For 17 crystals that contain lead, the minimum direct gaps were calculated with PBE0@PBE using GPAW 26.7.0, and the results are collected in the table below. Structural relaxation was carried out separately, with PBE, before the present calculations were run. The column for mean atomic mass follows from each formula alone and is independent of the calculations. Some of the crystals considered exist only on paper, and calculations of this type give no indication of whether all of them can be made.

```
crystal        structure  mean atomic mass (u)  minimum direct gap (eV)
Ba3PbF8            Pm-3m                    64                     7.99
SrPbCl4             R-3m                    73                     5.99
BaSr2Hf4PbO12     I4/mmm                    71                     5.87
SrZr2PbO6           Amm2                    57                     5.80
SrZr2PbO6           Pmm2                    57                     5.62
HfAl2PbO6            R32                    54                     5.45
HfSnPb2O6            R3m                    81                     5.27
CaZr2PbO6         P4/mmm                    53                     4.93
GaPb3PO7          P6_3mc                    70                     4.45
In2PbO4               Cc                    72                     4.42
Na2Pb2I3Cl3        P-4m2                    95                     3.63
GePbI4              C2/m                   131                     2.93
ZnPbTeSe            P3m1                   120                     2.84
ZnPbSeS             Pmm2                    96                     2.67
K2SnPbI6          P4/mmm                   117                     1.99
Tl2SnPbI6         P4/mmm                   150                     1.96
Pb6SeS5            P-3m1                   124                     1.41
```

In terms of minimum direct gap, Ba3PbF8 (7.99 eV) and Pb6SeS5 (1.41 eV) mark the two ends of the range. As a rule, though not without exceptions, the crystals with a higher mean atomic mass are those with a smaller minimum direct gap. An exception is SrPbCl4 compared with CaZr2PbO6: although the mean atomic mass of SrPbCl4 is higher (73 u against 53 u), its minimum direct gap is larger (5.99 eV against 4.93 eV). A mean minimum direct gap of 2.31 eV is found for the 3 crystals that contain selenium, and one of 4.74 eV for those that do not.